### Crystals of space group P3m1: calculated elastic constant C44, minimum optical phonon frequency and volume per atom

The following table gives calculated values of elastic constant C44, minimum optical phonon frequency and volume per atom for 12 crystals of space group P3m1. The calculations were carried out in MACE at the MACE-MPA-0 level.

| crystal | C44 (GPa) | min. optical phonon at Γ (cm⁻¹) | volume per atom (Å³) |
|---|---|---|---|
| Si3Sn13 | 10.55 | 13.52 | 32.497 |
| CdCu7O8 | 12.91 | 21.30 | 12.144 |
| Mg4TeSe2S | 14.41 | 22.52 | 27.869 |
| TaMo5N6 | 14.27 | 25.39 | 12.131 |
| InAuPd2Sn | 18.64 | 49.32 | 20.048 |
| HfW5CN5 | 172.77 | 54.54 | 10.402 |
| SiGe7 | 39.76 | 58.33 | 23.038 |
| ZrTaNbO6 | 121.40 | 64.08 | 10.838 |
| ZnBe3Se2S2 | 36.18 | 66.22 | 17.636 |
| TaV4CN4 | 68.26 | 67.32 | 9.376 |
| SrZn2AsP | 26.13 | 73.18 | 21.994 |
| TiVMo2N4 | 155.54 | 104.12 | 9.688 |

The calculated elastic constant C44 reaches its largest value for HfW5CN5, namely 172.77 GPa, and its smallest for Si3Sn13, namely 10.55 GPa. As a rule, though not without exceptions, the crystals with a higher elastic constant C44 are also those with a higher minimum optical phonon frequency. One pair that departs from this trend is HfW5CN5 and SrZn2AsP. Although the elastic constant C44 of HfW5CN5 is higher (172.77 GPa compared with 26.13 GPa), its minimum optical phonon frequency of 54.54 cm⁻¹ is lower than the 73.18 cm⁻¹ found for SrZn2AsP. It should be kept in mind that such calculations cannot tell whether each of these crystals can be made, and several are known only on paper.